We calculated the minimum direct gaps of 14 crystals of space group R-3 with PBE, using FLEUR MaX-R8.1. The table collects the results. Before these calculations, the structures had been relaxed with PBEsol. Mean atomic mass comes straight from the formula, not from the calculations.

| crystal | minimum direct gap (eV) | mean atomic mass (u) |
|---|---|---|
| Li8SnO6 | 4.2 | 18.0 |
| In6WO12 | 2.2 | 56.0 |
| Li8GeO6 | 4.3 | 14.9 |
| Al3GaO6 | 4.8 | 24.7 |
| MgTiO3 | 3.7 | 24.0 |
| SnPb6Te7 | 0.5 | 161.1 |
| C | 4.7 | 12.0 |
| CdSnO3 | 1.3 | 55.8 |
| ZnGeO3 | 2.6 | 37.2 |
| AgNbO3 | 2.4 | 49.8 |
| LiBiCl6 | 0.8 | 53.6 |
| LaCd2SbO6 | 2.1 | 58.1 |
| Li8PbO6 | 2.7 | 23.9 |
| LaZn2SbO6 | 2.9 | 48.7 |

The minimum direct gap ranges from 0.5 eV for SnPb6Te7 up to 4.8 eV for Al3GaO6. Crystals with a larger minimum direct gap mostly have a lower mean atomic mass.

Al3GaO6 and Li8SnO6 go against this. Al3GaO6 has the larger minimum direct gap, 4.8 eV to 4.2 eV, while its mean atomic mass of 24.7 u is higher than the 18.0 u of Li8SnO6. The minimum direct gap falls steadily down the group: Li8GeO6 4.3 eV, Li8SnO6 4.2 eV, Li8PbO6 2.7 eV.